The table below lists the change in volume per atom and distance to the site's neighbours of 17 point defects in crystals that contain sulfur, which we calculate with r2SCAN in VASP.

| crystal | crystal structure | defect | change in volume (%) | mean distance to neighbours (Å) |
|---|---|---|---|---|
| BaS | rock salt | 25% La | -7.2 | 3.13 |
| SnS2 | Fd-3m | 25% Au | -2.5 | 2.50 |
| Cu2ZnSnS4 | I-4 | Ga-doped, cell of 32 atoms | -1.8 | 2.30 |
| Zn3CdTe2S2 | Cmm2 | 12.5% As | -1.7 | 2.44 |
| Pb3Se2S | I4/mmm | P-doped, cell of 30 atoms | -1.4 | 2.92 |
| TaCuS3 | Pnma | Nb-doped, cell of 40 atoms | -0.1 | 2.57 |
| ZnS | P6_3mc | 16.7% P | 0.1 | 2.37 |
| CdHgS2 | R3m | As-doped, cell of 28 atoms | 0.6 | 2.57 |
| Sn2TeS | R-3m | Se-doped, cell of 28 atoms | 0.8 | 3.01 |
| Pd4S | P-42_1c | Se-doped, cell of 40 atoms | 0.8 | 2.49 |
| KCrS2 | R-3m | 25% Sr | 0.9 | 2.99 |
| Mg2Zn2Se3S | P3m1 | 12.5% Al | 1.0 | 2.44 |
| Na2SO4 | Fddd | Pt-doped, cell of 28 atoms | 1.0 | 2.54 |
| MgS | rock salt | Se-doped, cell of 32 atoms | 1.0 | 2.66 |
| SnPb3S4 | P4/mmm | 6.25% Bi | 1.3 | 3.09 |
| Ni3Pb2S2 | R-3m | Zn-doped, cell of 28 atoms | 1.9 | 2.24 |
| Co2NiS4 | spinel | Ga-doped, cell of 28 atoms | 2.7 | 2.28 |

The distance to the site's neighbours ranges from 2.24 Å for Zn-doped Ni3Pb2S2 to 3.13 Å for BaS with 25% La. We find no clear connection between the distance to the site's neighbours and the change in volume per atom of these crystals. A close match in distance to the site's neighbours, 2.30 Å for Ga-doped Cu2ZnSnS4 and 2.28 Å for Ga-doped Co2NiS4, comes here with a clear gap in change in volume per atom, -1.8 % against 2.7 %.